For 8 crystals of two elements, the elastic constant C13, density, elastic constant C12 and volume per atom were calculated with VASP 6.6.1 at the LDA level and are given in the table.

\begin{tabular}{lrrrrr}
\hline
crystal & structure & C13 (GPa) & density (g/cm³) & C12 (GPa) & volume per atom (Å³) \\
\hline
InP & R-3m & 30.68 & 4.871 & 42 & 24.85 \\
TiO2 & P6\_222 & 73.75 & 2.285 & 64 & 19.34 \\
Sn3N4 & P6\_3/m & 76.01 & 6.027 & 114 & 16.22 \\
WAs & I4\_1md & 177.19 & 13.574 & 206 & 15.83 \\
MoAs & I4\_1md & 158.71 & 9.043 & 178 & 15.69 \\
Al3W2 & I4/mmm & 126.35 & 9.965 & 175 & 14.95 \\
SiO2 & P4\_12\_12 & -11.45 & 2.359 & 6 & 14.10 \\
NbN & I4\_1md & 165.11 & 8.451 & 169 & 10.50 \\
\hline
\end{tabular}

With 177.19 GPa, WAs has the highest elastic constant C13 in the table, while SiO2 has the lowest, -11.45 GPa. For most crystals in the table, a higher elastic constant C12 corresponds to a higher elastic constant C13. MoAs has a higher elastic constant C12 than NbN (178 GPa against 169 GPa), but its elastic constant C13 is lower (158.71 GPa against 165.11 GPa).